I have now computed net spin moments per atom for 13 crystals of three elements with r2SCAN, running GPAW 26.7.0, and the results are collected in the following table. The crystal structures used here had already been relaxed with PBE+D3(BJ) before I ran these calculations. Unlike the other columns, the mean atomic mass needs no calculation beyond the formula.

```
crystal         mean atomic mass (u)  net moment per atom (μB)
VW3S8 (P-6m2)                  71.58                     0.076
ReWSe4 (P-6m2)                114.32                     0.159
VReS4 (P-3m1)                  60.90                     0.166
VSnS4 (P3m1)                   49.65                     0.167
HfVS4 (P-3m1)                  59.61                     0.171
VSbTe4 (P-6m2)                113.85                     0.182
VSeS (P6_3mc)                  53.99                     0.307
V2SeS3 (P-6m2)                 46.17                     0.307
VTeSe (P-3m1)                  85.84                     0.314
VTeSe (P-6m2)                  85.84                     0.343
VAsBr (P3m1)                   68.59                     0.360
CrSiTe3 (R-3)                  92.58                     0.600
NiICl (R3m)                    73.68                     0.667
```

In this table, the mean atomic mass and the net spin moment per atom show no clear connection. The 10 crystals that contain vanadium have a mean net spin moment per atom of 0.239 μB, while the others average 0.475 μB. Among these results, VW3S8 has the smallest net spin moment per atom (0.076 μB) and NiICl the largest net spin moment per atom (0.667 μB).